# Crystals that contain carbon, calculated density of states near the Fermi level and phonon-limited resistivity at 300 K

This page collects calculated density of states near the Fermi level and phonon-limited resistivity at 300 K for 14 crystals that contain carbon. The calculations were carried out in the unnamed code at the r2SCAN level.

```
crystal            DOS within 0.2 eV of the Fermi level (states/eV per atom)  resistivity from phonons at 300 K (μΩ cm)
Hf2CN (Pmmn)                                                           0.182                                         11
Ta3C2 (R-3m)                                                           0.268                                         14
ZrTiC2 (R-3m)                                                          0.135                                         16
Ti2GeC (P6_3/mmc)                                                      0.395                                         19
Ta2C (Pnnm)                                                            0.239                                         21
ZrTa3C4 (Cmmm)                                                         0.283                                         23
V2C (CdI2 type)                                                        0.402                                         23
Zr2C (CdI2 type)                                                       0.606                                         25
Mo2AlC (P-6m2)                                                         0.566                                         29
ZrHfCN (P3m1)                                                          0.285                                         29
Nb4WC2N3 (P-6m2)                                                       0.345                                         30
Zr2CN (P-3m1)                                                          0.300                                         31
Zr4CN2 (I-4m2)                                                         0.603                                         52
VMoSiC (P3m1)                                                          0.701                                         71
```

Of all crystals in the table, Hf2CN has the lowest phonon-limited resistivity at 300 K (11 μΩ cm) and VMoSiC the highest (71 μΩ cm). In general, the phonon-limited resistivity at 300 K is higher where the density of states near the Fermi level is higher. An exception is found for Zr2C and Zr2CN: the density of states near the Fermi level of Zr2C is higher (0.606 states/eV per atom against 0.300 states/eV per atom), yet its phonon-limited resistivity at 300 K is lower (25 μΩ cm against 31 μΩ cm).